For this screening we calculated the work function and net spin moment per atom of 11 films with (11-20) faces using PBEsol as implemented in Quantum ESPRESSO 7.5, and the results are collected in the table.

\begin{tabular}{lrrrr}
\hline
crystal & crystal structure & film & work function (eV) & net moment per atom (μB) \\
\hline
FeCo(11-20) & R-3m & 6.2 Å & 4.374 & 2.198 \\
FePt(11-20) & R-3m & 5.4 Å & 4.819 & 1.681 \\
CoRh(11-20) & WC type & 9.2 Å & 4.587 & 1.328 \\
MnZnO2(11-20) & P-6m2 & 7.1 Å & 3.460 & 1.224 \\
MnCoGe(11-20) & P6\_3/mmc & 6.0 Å & 4.782 & 1.198 \\
VSe(11-20) & – & 7 Å, Se at the surface & 4.378 & 1.037 \\
V2PSe(11-20) & – & 7 Å, P at the surface & 4.912 & 0.790 \\
CrCuSe2(11-20) & R3m & 3.7 Å & 4.832 & 0.750 \\
Al3Co(11-20) & R-3m & 4.2 Å & 4.239 & 0.320 \\
TiAlO3(11-20) & R3c & 7.4 Å & 3.837 & 0.200 \\
HfTiN2(11-20) & P-6m2 & 6.0 Å & 3.969 & 0.167 \\
\hline
\end{tabular}

We see no clear connection between the net spin moment per atom and the work function across these crystals. Averaged over the 3 crystals that contain selenium, the work function is 4.707 eV. For the others it is 4.258 eV.